# Crystals that contain gold: minimum optical phonon frequency, formation energy, volume per atom and density

Each row holds one of 13 crystals that contain gold, with its minimum optical phonon frequency, formation energy, volume per atom and density as calculated by SevenNet-l3i5 in SevenNet.

| crystal | structure | min. optical phonon at Γ (cm⁻¹) | formation energy (eV/atom) | volume per atom (Å³) | density (g/cm³) |
|---|---|---|---|---|---|
| Cs2AuF4 | I4/mmm | 40.09 | -2.0115 | 22.4 | 5.7 |
| AlAuS2 | I-42d | -42.24 | -0.5617 | 21.6 | 5.5 |
| Sr4InAuN2 | Amm2 | 31.86 | -0.5838 | 25.4 | 5.6 |
| CuAu5Sn6 | P-3m1 | 21.69 | -0.1663 | 23.1 | 10.5 |
| Au5As | R32 | -55.84 | 0.1251 | 18.5 | 15.9 |
| LiAu7O4 | C2/m | -109.09 | -0.2429 | 16.7 | 12.0 |
| YAuSO | P3m1 | -113.63 | -1.3431 | 23.5 | 5.9 |
| Ta6CuAu | Pm-3 | 63.04 | 0.0613 | 17.6 | 15.9 |
| InNiAg2Au | R3m | 38.84 | 0.0761 | 17.7 | 11.0 |
| AlAuHgO4 | R3m | -141.45 | -0.9589 | 13.0 | 8.9 |
| NiAuSn8 | C222 | 30.13 | -0.0916 | 24.8 | 8.1 |
| CoNiAu2Sn4 | C2/m | 45.44 | -0.1864 | 20.1 | 10.2 |
| In3CuAu2 | P-3m1 | 25.09 | -0.1714 | 22.0 | 10.1 |

Crystals with a higher formation energy mostly have a higher density as well. The tendency does not hold for NiAuSn8 and LiAu7O4. Although NiAuSn8 has a higher formation energy (-0.0916 eV/atom, against -0.2429 eV/atom for LiAu7O4), its density of 8.1 g/cm³ is lower than the 12.0 g/cm³ of LiAu7O4. For the 3 crystals that contain copper, the density averages 12.2 g/cm³, compared with 8.9 g/cm³ for the rest. When the phonon table shows a negative frequency, the calculation has found an imaginary mode, so the structure is not stable in its present form.